Films that contain iridium: work function and density of states near the Fermi level

The table lists the work function and density of states near the Fermi level of 8 films that contain iridium, calculated with RPBE in GPAW. All structures were first relaxed using PBE.

| crystal | crystal structure | film | work function (eV) | DOS within 0.2 eV of the Fermi level (states/eV per atom) |
|---|---|---|---|---|
| NiIr2(0001) | – | 13 Å, Ir at the surface | 5.38 | 1.476 |
| IrO2(110) | rutile | 16.0 Å | 5.98 | 0.615 |
| IrSn4(110) | Ccce | 11.3 Å | 3.96 | 0.392 |
| Ni2PtIrSi4(010) | – | 12 Å, Pt at the surface | 4.50 | 0.419 |
| NiRhIr(0001) | – | 13 Å, Rh at the surface | 4.99 | 1.470 |
| NiIrSi2(010) | – | 12 Å, Ir at the surface | 4.54 | 0.354 |
| NiPdIr(0001) | – | 13 Å, Pd at the surface | 4.88 | 1.450 |
| Al9Ir2(001) | P2_1/c | 8.7 Å | 4.25 | 0.325 |

On the whole, the work function is larger where the density of states near the Fermi level is higher. NiRhIr(0001) and IrO2(110) go against this: NiRhIr(0001) has the higher density of states near the Fermi level (1.470 states/eV per atom against 0.615 states/eV per atom), yet its work function is smaller (4.99 eV against 5.98 eV).